**Crystals that contain oxygen compared by minimum direct gap and effective hole mass**

PBE calculations in FLEUR MaX-R8.1 gave the minimum direct gap and effective hole mass listed here for 11 crystals that contain oxygen. The crystal structures were relaxed beforehand with PBEsol. Unlike the other columns, the mean atomic mass is fixed by the formula.

```
crystal,structure,mean atomic mass (u),minimum direct gap (eV),hole mass (mₑ)
HfTiO4,R-3m,48.4,1.8,0.6
YTaO4,P2/c,55.6,4.5,1.8
ZnO,wurtzite,40.7,0.8,0.5
ZrO2,rutile,41.1,3.7,1.8
HfTi3O8,Cmmm,37.5,2.1,2.5
MgZnO2,P-6m2,30.4,2.1,1.0
La4Hf3O12,R-3,67.5,4.3,1.1
GeSnO3,Amm2,47.9,2.7,1.6
HfSnO3,cubic perovskite,69.0,1.8,0.4
BaO,rock salt,76.7,2.0,1.0
LuYO3,I4/mcm,62.4,1.9,0.9
```

The largest minimum direct gap belongs to YTaO4 (4.5 eV), the smallest to ZnO (0.8 eV). Crystals with a larger minimum direct gap mostly have a larger effective hole mass as well. The trend fails for La4Hf3O12 against HfTi3O8. With the larger minimum direct gap (4.3 eV against 2.1 eV), La4Hf3O12 has the smaller effective hole mass (1.1 mₑ against 2.5 mₑ).